The table covers 11 films with (111) faces. Each row gives the maximum atomic spin moment and mean nearest-neighbour distance as calculated with PBE in Quantum ESPRESSO.

| crystal | crystal structure | film | max. spin moment of an atom (μB) | mean nearest-neighbour distance (Å) |
|---|---|---|---|---|
| FeW3(111) | – | 7 Å, Fe at the surface | 2.40 | 2.552 |
| Ni3Pd(111) | Cu3Au type | 4.2 Å | 0.81 | 2.476 |
| Co(111) | fcc | 10.2 Å | 1.83 | 2.451 |
| FeNi3(111) | Cu3Au type | 8.2 Å | 2.97 | 2.453 |
| MnZn3(111) | Cu3Au type | 6.6 Å | 3.64 | 2.680 |
| FeSi2(111) | fluorite | 9.3 Å | 0.00 | 2.300 |
| VAg3(111) | Cu3Au type | 9.5 Å | 2.81 | 2.859 |
| Fe3Pt(111) | Cu3Au type | 8.6 Å | 2.91 | 2.616 |
| GaFe3(111) | Cu3Au type | 8.4 Å | 2.59 | 2.529 |
| Co3W(111) | Cu3Au type | 4.1 Å | 0.86 | 2.398 |
| Ni(111) | fcc | 6.1 Å | 0.74 | 2.462 |

There is a tendency for the maximum atomic spin moment to be larger where the mean nearest-neighbour distance is larger. FeW3(111) has a larger mean nearest-neighbour distance than FeNi3(111) (2.552 Å vs. 2.453 Å), yet the maximum atomic spin moment of FeW3(111) is smaller: 2.40 μB vs. 2.97 μB. The trend also fails for Ni3Pd(111) and Co(111). For Ni3Pd(111) the mean nearest-neighbour distance is 2.476 Å, against 2.451 Å for Co(111), so its mean nearest-neighbour distance is larger. Its maximum atomic spin moment, however, is smaller: 0.81 μB compared with 1.83 μB. Compare FeNi3(111) and Ni(111): almost equal in mean nearest-neighbour distance (2.453 Å vs. 2.462 Å), yet the maximum atomic spin moment differs clearly (2.97 μB vs. 0.74 μB).